Please find below the band gaps of 11 crystals that contain calcium, which I calculated with LDA in ABINIT. The calculations used crystal structures that had previously been relaxed with r2SCAN. The column for mean atomic mass requires no calculation, since it follows from the formula.

| crystal | structure | mean atomic mass (u) | band gap (eV) |
|---|---|---|---|
| CaNbVO6 | P-1 | 31.10 | 2.7 |
| Ca4P2O | I4/mmm | 34.04 | 1.1 |
| CaZnO2 | P-4m2 | 34.36 | 1.2 |
| BaCaTi2O6 | P4mm | 36.91 | 1.7 |
| CaTi2PbO6 | P4mm | 43.90 | 2.0 |
| CaWO4 | I4_1/a | 47.99 | 4.0 |
| CaWO3 | cubic perovskite | 54.38 | 0.0 |
| CaMgSnPBr3 | Pmmm | 64.83 | 0.0 |
| CaAgAs | P-62m | 74.29 | 0.0 |
| Ca2AgSb | Heusler | 77.45 | 0.0 |
| Ca4Bi2O | I4/mmm | 84.90 | 0.8 |

Averaged over the 8 crystals that contain oxygen, the band gap is 1.7 eV. For the remaining crystals it is 0.0 eV. Crystals with a larger band gap tend, on the whole, to have a lower mean atomic mass. For CaWO4 and Ca4P2O the tendency is reversed. The band gap is 4.0 eV for CaWO4 and 1.1 eV for Ca4P2O, while the mean atomic mass is 47.99 u and 34.04 u, so that the mean atomic mass of CaWO4 is higher despite its larger band gap.